The table lists the lattice parameter b, lattice parameter a, formation energy and density of 8 crystals of space group Imma that contain copper, calculated with PBEsol in SIESTA.

| crystal | b (Å) | a (Å) | formation energy (eV/atom) | density (g/cm³) |
|---|---|---|---|---|
| MgCuAg | 5.45 | 4.962 | −0.081 | 6.7 |
| AlCoCu | 4.99 | 4.581 | 0.080 | 6.7 |
| LiCuAg | 5.44 | 4.851 | 0.013 | 6.3 |
| LiCuPt | 5.23 | 4.800 | −0.250 | 10.0 |
| CdCuAg | 5.48 | 4.969 | 0.056 | 9.6 |
| AlCuPt | 5.19 | 4.707 | −0.410 | 11.8 |
| LiCuAu | 5.45 | 4.825 | −0.182 | 9.4 |
| LiCuPd | 5.24 | 4.789 | −0.157 | 6.7 |

As a tendency, the lattice parameter b increases with the lattice parameter a, so crystals with a larger lattice parameter a mostly show a larger lattice parameter b. Compared with LiCuAu, LiCuAg has a larger lattice parameter a (4.851 Å against 4.825 Å) but a smaller lattice parameter b (5.44 Å against 5.45 Å), which runs against the trend. Grouping the crystals shows that the 3 which contain silver reach a mean lattice parameter a of 4.927 Å, against 4.740 Å for the others.